### Elastic constant C33 and bulk modulus of crystals of four elements

UPET 0.3.1 calculations with PET-MAD-S 1.6 give the elastic constant C33 and bulk modulus of the 13 crystals of four elements listed here.

```
crystal      structure  C33 (GPa)  bulk modulus (GPa)
ZrHf2TiN4        I-4m2     511.79              225.58
Sc2AgGeN4        P-6m2     292.24              150.84
Si4Ge4SnC          R3m     180.80               80.97
GaCuSeS           P3m1     137.58               69.30
Re3WTe4S4          R3m     122.64               73.88
SrZrZn6Ge3         P-6     120.40               81.49
AlIn2As2N        I-4m2     110.25               79.26
GaIn3Sb2As2       P3m1     106.40               50.91
ScZn2CuS4        I-42m      98.35               74.21
MgZn2SeS2        I-4m2      88.22               64.89
Al4GeSb2Se       I-42m      87.59               55.35
AlInTeC            R3m      75.89               56.13
NaInICl         P4/mmm      47.40               18.31
```

Crystals with a higher bulk modulus mostly have a higher elastic constant C33 as well. Compared with GaCuSeS, AlIn2As2N has a higher bulk modulus, 79.26 GPa against 69.30 GPa, but a lower elastic constant C33, 110.25 GPa against 137.58 GPa. Extremes of bulk modulus: ZrHf2TiN4 at 225.58 GPa and NaInICl at 18.31 GPa. The mean bulk modulus is 151.89 GPa for the 3 crystals that contain nitrogen and 62.54 GPa for all others.